Below are calculated band gaps for 9 crystals of space group P6_3/mmc. The values come from mBJ calculations run in VASP. Before these calculations, all structures were relaxed with r2SCAN. No calculation is involved in the mean atomic mass. It is fixed by the formula.

```
crystal,mean atomic mass (u),band gap (eV)
BaAgBi,151.4,0.00
LaAuO2,92.0,3.56
YAuO2,79.5,3.33
MoN2,41.3,1.23
YAlO3,32.8,5.73
Si,28.1,1.12
K2CO3,23.0,7.40
Na2CO3,17.7,7.42
Li2CO3,12.3,6.66
```

Na2CO3 marks the upper end of the band gap range with 7.42 eV, and BaAgBi the lower end with 0.00 eV. Across the table, the mean atomic mass largely falls as the band gap rises. The trend does not hold for LaAuO2 compared with Si. With a band gap of 3.56 eV against 1.12 eV, LaAuO2 still has the higher mean atomic mass, 92.0 u against 28.1 u. Within one group, the band gap follows no monotonic course along the series Li2CO3 6.66 eV, Na2CO3 7.42 eV, K2CO3 7.40 eV.